## Calculated band gap and mean nearest-neighbour distance for a set of crystals that contain selenium

The table lists the band gap and mean nearest-neighbour distance of 9 crystals that contain selenium, calculated at the rev-vdW-DF2 level with VASP.

| crystal | structure | band gap (eV) | mean nearest-neighbour distance (Å) |
|---|---|---|---|
| Cr2SeCl2O | Pmm2 | 0.00 | 2.2431 |
| FeSe2 | Pnnm | 0.31 | 2.3571 |
| W2Se3S | Pmm2 | 0.90 | 2.5011 |
| Ga3AsSeS2 | Cm | 0.21 | 2.5035 |
| Ga8Te3Se5 | P3m1 | 0.27 | 2.5094 |
| ReMo3Se8 | Pmm2 | 0.00 | 2.5305 |
| Mo4Te5SeS2 | Cm | 0.35 | 2.5579 |
| ReWTe2Se2 | P-6m2 | 0.00 | 2.6310 |
| Sn2SeS | P2_1/c | 0.75 | 2.6936 |

Averaged over the 4 crystals that contain sulfur, the band gap is 0.55 eV. The other crystals average 0.12 eV. No consistent trend connects the band gap with the mean nearest-neighbour distance in the present data.